The table lists the formation energy, lattice parameter a and net spin moment per atom outside the frozen 4f shells of 9 crystals of space group I4/mcm that contain tin, calculated with PBE in VASP. Unlike the other columns, the mean atomic mass follows directly from each formula.

| crystal | formation energy (eV/atom) | mean atomic mass (u) | a (Å) | net moment per atom, without frozen 4f (μB) |
|---|---|---|---|---|
| NdNi4Sn2 | −0.41 | 88.1 | 7.691 | 0.000 |
| TmCo4Cu5Sn4 | −0.06 | 85.5 | 8.413 | 0.202 |
| NdFe4Sn2 | −0.09 | 86.4 | 7.969 | 1.246 |
| NdNi9Sn4 | −0.27 | 82.0 | 8.372 | 0.000 |
| ErMn4Sn2 | 0.08 | 89.2 | 7.875 | 0.879 |
| Er4TmNi2Sn | −0.47 | 134.3 | 7.574 | 0.000 |
| NdFeSn4 | −0.21 | 112.5 | 6.593 | 0.000 |
| SmMn9Sn4 | 0.08 | 80.0 | 8.622 | 1.289 |
| TmCo9Sn4 | −0.02 | 83.9 | 8.322 | 0.675 |

The formation energy and the net spin moment per atom outside the frozen 4f shells tend to rise together: a higher formation energy usually goes with a larger net spin moment per atom outside the frozen 4f shells. Compare TmCo9Sn4 and NdFe4Sn2: the formation energy is −0.02 eV/atom for TmCo9Sn4 and −0.09 eV/atom for NdFe4Sn2, while the net spin moment per atom outside the frozen 4f shells is 0.675 μB and 1.246 μB. So the crystal with the higher formation energy here has the smaller net spin moment per atom outside the frozen 4f shells. The mean net spin moment per atom outside the frozen 4f shells is 0.000 μB for the 3 crystals that contain nickel and 0.715 μB for the others.